**Crystals that contain iodine: density and volume per atom**

For 15 crystals that contain iodine, density and volume per atom were computed with PBE, using VASP 6.6.1, and are collected below. The column for mean atomic mass is fixed by each formula and was not calculated.

```
crystal     structure  mean atomic mass (u)  density (g/cm³)  volume per atom (Å³)
KI              P2_13                  83.0              3.2                 42.74
Cd3I2           P-3m1                 118.2              4.6                 42.52
Ca2I     antifluorite                  69.0              2.8                 40.43
K2ICl            R-3m                  60.1              2.6                 38.96
NdPbI4          F-43m                 143.2              6.3                 37.71
Mg3I2            R-3c                  65.3              2.9                 37.12
CuI             Pm-3n                  95.2              4.5                 35.36
Y4I            I4/mmm                  96.5              4.7                 33.94
Al3S4I           Pmm2                  42.0              2.2                 31.47
TaI3       Cu3Au type                 140.4              8.1                 28.84
Ag2IBr         P4/mmm                 105.6              6.5                 27.15
Cu2IBr           Ima2                  83.5              5.4                 25.88
BI             P6/mmm                  68.9              5.1                 22.38
W2I      antifluorite                 164.9             13.4                 20.48
Ni3I       Cu3Au type                  75.7              9.1                 13.85
```

KI has the largest volume per atom of the set, 42.74 Å³, while the smallest volume per atom is that of Ni3I, 13.85 Å³. There is a general tendency for a higher density to come with a smaller volume per atom. Compared with Al3S4I, Cd3I2 has a higher density, 4.6 g/cm³ against 2.2 g/cm³, and nevertheless a larger volume per atom, 42.52 Å³ against 31.47 Å³. Why is Cd3I2 denser than Al3S4I despite the larger volume per atom? Its atoms are heavier on average (118.2 u versus 42.0 u), which outweighs the extra volume in the ratio that defines density. One more exception: KI has a higher density than K2ICl (3.2 g/cm³ against 2.6 g/cm³), and yet its volume per atom of 42.74 Å³ is larger than K2ICl's 38.96 Å³. Density of KI exceeds that of K2ICl even with a larger volume per atom, because its atoms weigh more on average, 83.0 u compared with 60.1 u.